This table covers 6 crystals that contain selenium and gives mean nearest-neighbour distance, band gap and formation energy for each. The values come from PBE calculations run in SIESTA 5.4.2.

```
crystal      structure  mean nearest-neighbour distance (Å)  band gap (eV)  formation energy (eV/atom)
In3Au5Se4         C2/m                                2.659          0.000                       0.011
FeCo8Se6S2      I4/mmm                                2.251          0.000                      -0.179
Hg2TeSe         P4/mmm                                2.951          0.000                      -0.249
Cd2Hg3Te4Se       Imm2                                2.781          0.000                      -0.301
Hg6SeS5           C2/m                                2.734          0.000                      -0.400
Pb2SeS            R-3m                                3.055          0.576                      -0.633
```

- Pb2SeS has the largest mean nearest-neighbour distance in the table, 3.055 Å. FeCo8Se6S2 has the smallest mean nearest-neighbour distance, 2.251 Å.
- Crystals with a larger mean nearest-neighbour distance tend to have a lower formation energy.
- Exceptions exist. Take Hg2TeSe: its mean nearest-neighbour distance, 2.951 Å, is larger than that of Hg6SeS5, 2.734 Å. Yet its formation energy, -0.249 eV/atom, is higher than that of Hg6SeS5, -0.400 eV/atom.